Using GPAW, the minimum direct gap and formation energy of the 9 crystals that contain lead collected in this table were computed with PBE+D3(BJ). The mean atomic mass is not a calculated result but follows directly from the chemical formula.

```
crystal	mean atomic mass (u)	minimum direct gap (eV)	formation energy (eV/atom)
MgPbO2 (P4mm)	65.9	2.37	-1.66
CaPb2I6 (P3m1)	135.1	2.33	-1.29
CaPb3I8 (P-3m1)	139.7	2.76	-1.20
PbI2 (P3m1)	153.7	2.17	-0.95
HgPb2I6 (P3m1)	152.9	1.60	-0.82
MgPbSeS (P-6m2)	85.6	1.64	-0.69
ZnPbSe2 (R3m)	107.6	0.75	-0.37
K4PbSeC (R3m)	64.9	0.97	0.02
K4PbTeC (R3m)	71.9	0.94	0.07
```

Across the table, the minimum direct gap ranges from 0.75 eV for ZnPbSe2 to 2.76 eV for CaPb3I8. Crystals with a higher formation energy tend to have a smaller minimum direct gap. One deviation concerns CaPb3I8 and MgPbO2, where the formation energy is higher for CaPb3I8 (−1.20 eV/atom, compared with −1.66 eV/atom for MgPbO2) but the minimum direct gap of CaPb3I8 (2.76 eV) is larger than that of MgPbO2 (2.37 eV). Averaged over the 3 entries that contain selenium, the minimum direct gap is 1.12 eV, whereas the remaining crystals average 2.03 eV.

Some of these crystals exist only on paper, and calculations of this kind cannot show whether all of them can be made.